The density of states near the Fermi level and net spin moment per atom of films with (110) faces that contain nickel

For 6 films with (110) faces that contain nickel, the density of states near the Fermi level and net spin moment per atom were calculated with LDA in VASP 6.6.1, and the results are collected in the following table. Relaxation of the crystal structures had been carried out with PBE before the present calculations were made.

```
crystal         crystal structure                     film  DOS within 0.2 eV of the Fermi level (states/eV per atom)  net moment per atom (μB)
MnCo2Ni(110)                 Pmm2                    8.2 Å                                                       1.57                     1.681
Fe2NiRu(110)               P4/mmm                    8.4 Å                                                       1.74                     1.560
FeCoNi2B2(110)               Fmm2                    7.3 Å                                                       1.00                     0.550
Co3Ni2Si5(110)                  –  10 Å, Ni at the surface                                                       0.78                     0.039
Al2CoNi(110)                    –  10 Å, Al at the surface                                                       0.61                     0.005
CoNiSi2(110)                 Pmm2                    6.6 Å                                                       0.63                     0.000
```

At one end of the range lies Fe2NiRu(110), with a density of states near the Fermi level of 1.74 states/eV per atom, and at the other end lies Al2CoNi(110), with a density of states near the Fermi level of 0.61 states/eV per atom. The density of states near the Fermi level tends to be higher where the net spin moment per atom is larger. An exception is provided by MnCo2Ni(110) and Fe2NiRu(110). The net spin moment per atom is larger for MnCo2Ni(110), at 1.681 μB compared with 1.560 μB, yet the density of states near the Fermi level of MnCo2Ni(110) is lower, at 1.57 states/eV per atom compared with 1.74 states/eV per atom.